Crystals of space group Pm-3m that contain nitrogen: Debye temperature, bulk modulus and volume per atom

In MACE 0.3.16, with MACE-MPA-0, the Debye temperature, bulk modulus and volume per atom were calculated for 10 crystals of space group Pm-3m that contain nitrogen, and the table reports the results.

| crystal | elastic Debye temperature (K) | bulk modulus (GPa) | volume per atom (Å³) |
|---|---|---|---|
| La3AlN | 272.16 | 64.36 | 25.9 |
| Ba3PN | 215.54 | 37.14 | 31.2 |
| Sc3AlN4 | 918.03 | 215.76 | 10.9 |
| Ti4C3N | 988.15 | 289.33 | 10.0 |
| Sc3InN | 505.57 | 100.66 | 17.9 |
| HfIn3N4 | 388.74 | 160.29 | 12.9 |
| ZnCo3N | 503.22 | 219.30 | 10.4 |
| Hf3InN4 | 425.50 | 264.27 | 11.9 |
| ZrHf3N4 | 472.72 | 275.39 | 11.8 |
| TiIn3N4 | 472.75 | 172.51 | 12.4 |

At 31.2 Å³, the volume per atom of Ba3PN is the largest in the set. That of Ti4C3N, 10.0 Å³, is the smallest. Taken over the whole table, a lower bulk modulus is mostly found together with a larger volume per atom. With a volume per atom of 11.9 Å³, Hf3InN4 exceeds Sc3AlN4 (10.9 Å³) in this respect, yet the bulk modulus of Hf3InN4, 264.27 GPa, is higher than that of Sc3AlN4, 215.76 GPa.